Outward shift of the neighbours, defect formation energy and maximum shift of a host atom of boron vacancies

The outward shift of the neighbours, defect formation energy and maximum shift of a host atom given here for 14 boron vacancies are results of PET-OMat-S calculations carried out with UPET 0.3.1.

| crystal | crystal structure | defect | mean outward shift of neighbours (Å) | defect formation energy (eV) | max. shift of a host atom (Å) |
|---|---|---|---|---|---|
| AlInBN3 | Cm | B vacancy (next to 3 N), cell of 35 atoms | 0.3 | 5.3 | 0.539 |
| GaB2AsN2 | Cm | B vacancy (2-fold site), cell of 35 atoms | 0.4 | 0.5 | 0.447 |
| B5P4N | Cm | B vacancy (site 3 of 5), cell of 29 atoms | 0.2 | 1.5 | 0.417 |
| Mg3B2O6 | Pnnm | B vacancy, cell of 43 atoms | 0.3 | 10.1 | 0.283 |
| BN | Cmc2_1 | B vacancy, +1% biaxial strain in the (11-20) plane, cell of 31 atoms | 0.2 | 5.6 | 0.164 |
| Mg6Zn2BN | P4/mmm | B vacancy, cell of 39 atoms | 0.0 | -1.5 | 0.126 |
| ScRuB | P-62m | B vacancy (9-fold site), cell of 26 atoms | 0.0 | 0.8 | 0.108 |
| LaB4C2 | P4/mmm | B vacancy, cell of 27 atoms | 0.0 | -0.2 | 0.104 |
| NbMoB4 | Pmmm | B vacancy (site 1 of 2), cell of 23 atoms | 0.0 | 0.2 | 0.097 |
| RuReB4 | P-6m2 | B vacancy (site 1 of 2), cell of 23 atoms | 0.0 | 1.9 | 0.052 |
| MnCoB2 | I-4m2 | B vacancy (site 2 of 2), cell of 31 atoms | 0.0 | 1.6 | 0.051 |
| FeCoB | Fmmm | B vacancy, cell of 35 atoms | 0.0 | 1.4 | 0.050 |
| Ti2SnB | P6_3/mmc | B vacancy, cell of 31 atoms | 0.0 | 2.2 | 0.048 |
| BP | wurtzite | B vacancy, cell of 35 atoms | 0.0 | 3.8 | 0.047 |

- A tendency is seen for the maximum shift of a host atom to be larger in crystals whose outward shift of the neighbours is larger.
- This does not hold for the B vacancy in GaB2AsN2 and the B vacancy in AlInBN3. The outward shift of the neighbours of the B vacancy in GaB2AsN2 is larger, 0.4 Å against 0.3 Å, while its maximum shift of a host atom is smaller, 0.447 Å against 0.539 Å.
- Among the crystals listed, the maximum shift of a host atom is largest for the B vacancy in AlInBN3 at 0.539 Å and smallest for the B vacancy in BP at 0.047 Å.
- The 5 crystals that contain nitrogen have a mean maximum shift of a host atom of 0.339 Å, the others one of 0.093 Å.